The mean nearest-neighbour distance and density of crystals of space group Cm

For 16 crystals of space group Cm we have calculated the mean nearest-neighbour distance and density with MACE-MPA-0, using MACE 0.3.16, and the results are collected in the following table. Unlike the other columns, the mean atomic mass is not calculated but follows from the formula alone.

| crystal | mean nearest-neighbour distance (Å) | mean atomic mass (u) | density (g/cm³) |
|---|---|---|---|
| Ta2NbN3 | 2.218 | 82.8 | 12.61 |
| Ge2BiSbTe5 | 2.872 | 123.8 | 6.20 |
| Ga5InN6 | 1.972 | 45.6 | 6.17 |
| Ge2BiSbTe4Se | 2.832 | 118.4 | 6.08 |
| AlGa2In3N6 | 2.012 | 49.6 | 6.07 |
| Y2TaPO8 | 1.889 | 43.1 | 6.01 |
| ScAlGaIn3N6 | 2.020 | 47.5 | 5.61 |
| Ba3SrCu4O8 | 2.080 | 55.1 | 5.56 |
| Al3Ga5N8 | 1.921 | 33.9 | 4.97 |
| Ga3InAs2P2 | 2.428 | 67.0 | 4.70 |
| Al3GaIn2As6 | 2.504 | 69.2 | 4.54 |
| Al2Ga2SbAs3 | 2.502 | 67.5 | 4.51 |
| Si3Ge4Sn | 2.441 | 61.7 | 4.37 |
| Al5In2Sb4AsP2 | 2.536 | 70.6 | 4.29 |
| Al4SbAs3 | 2.498 | 56.8 | 3.80 |
| AlInP2 | 2.435 | 50.9 | 3.59 |

As a broad tendency, the crystals with the larger mean nearest-neighbour distance are also those with the higher mean atomic mass, but the tendency admits exceptions. The tendency does not hold for Al4SbAs3 and Ta2NbN3. Here the crystal with the larger mean nearest-neighbour distance, Al4SbAs3 (2.498 Å against 2.218 Å), has the lower mean atomic mass: 56.8 u against 82.8 u. Of all the crystals in the table, Ge2BiSbTe5 has the largest mean nearest-neighbour distance, 2.872 Å, and Y2TaPO8 the smallest, 1.889 Å.